### Table: band gaps for crystals of two elements

This table holds the band gaps for 17 crystals of two elements. None of it is measured: the numbers were computed with B3LYP, using the unnamed code. The mean atomic mass column is taken from the formula, not from any of the runs.

| crystal | structure | band gap (eV) | mean atomic mass (u) |
|---|---|---|---|
| BeO | wurtzite | 10.07 | 12.5 |
| SiO2 | P4_12_12 | 7.80 | 20.0 |
| Na2O | antifluorite | 3.81 | 20.7 |
| K2O | antifluorite | 3.40 | 31.4 |
| NiF2 | rutile | 5.15 | 32.2 |
| ZnF2 | rutile | 6.28 | 34.5 |
| GaN | zinc blende | 3.25 | 41.9 |
| SrF2 | fluorite | 9.23 | 41.9 |
| YN | zinc blende | 3.80 | 51.5 |
| Na2Te | antifluorite | 3.23 | 57.9 |
| InN | wurtzite | 1.03 | 64.4 |
| AlSb | zinc blende | 2.35 | 74.4 |
| LaN | rock salt | 1.28 | 76.5 |
| LaBr3 | P6_3/m | 5.05 | 94.7 |
| GaSb | zinc blende | 0.51 | 95.7 |
| ZnTe | zinc blende | 2.46 | 96.5 |
| TlI | CsCl type | 2.76 | 165.6 |

Of all the entries, BeO has the largest band gap, at 10.07 eV, and GaSb has the smallest, at 0.51 eV. On the whole, the band gap goes down as the mean atomic mass goes up. Expect some exceptions.

An exception to watch for is SrF2. Its mean atomic mass of 41.9 u is above the 20.7 u of Na2O, and still its band gap (9.23 eV) is larger than that of Na2O (3.81 eV). The mean atomic mass barely differs between LaBr3 (94.7 u) and GaSb (95.7 u). The band gap does: 5.05 eV against 0.51 eV.